The band gap, lattice parameter a and formation energy of the 9 crystals of space group Pmm2 that contain sulfur in the following table are calculated values, obtained with PBEsol as implemented in the unnamed code. Unlike the other columns, the mean atomic mass is derived from the formula rather than calculated.

\begin{tabular}{lrrrr}
\hline
crystal & band gap (eV) & mean atomic mass (u) & a (Å) & formation energy (eV/atom) \\
\hline
Mg3Cd3SeS5 & 0.598 & 54 & 3.7801 & -0.98 \\
Ta2NbPS10 & 0.000 & 58 & 4.5253 & -0.40 \\
MgZr2PbS6 & 1.367 & 61 & 4.3250 & -1.15 \\
MgCdSeS & 1.583 & 62 & 4.1632 & -0.95 \\
Zn3Cd3SeS5 & 0.000 & 64 & 3.6802 & -0.51 \\
Zr2ZnPbS6 & 1.286 & 65 & 4.1376 & -1.03 \\
ScGeBiTe2S2 & 0.000 & 92 & 5.5217 & -0.57 \\
Zn3HgTe3S & 0.503 & 101 & 4.2660 & -0.38 \\
Hg4SeS3 & 0.000 & 122 & 4.1978 & -0.20 \\
\hline
\end{tabular}

The lattice parameter a is largest for ScGeBiTe2S2, at 5.5217 Å, and smallest for Zn3Cd3SeS5, at 3.6802 Å. No evident connection between the lattice parameter a and the band gap emerges from these data.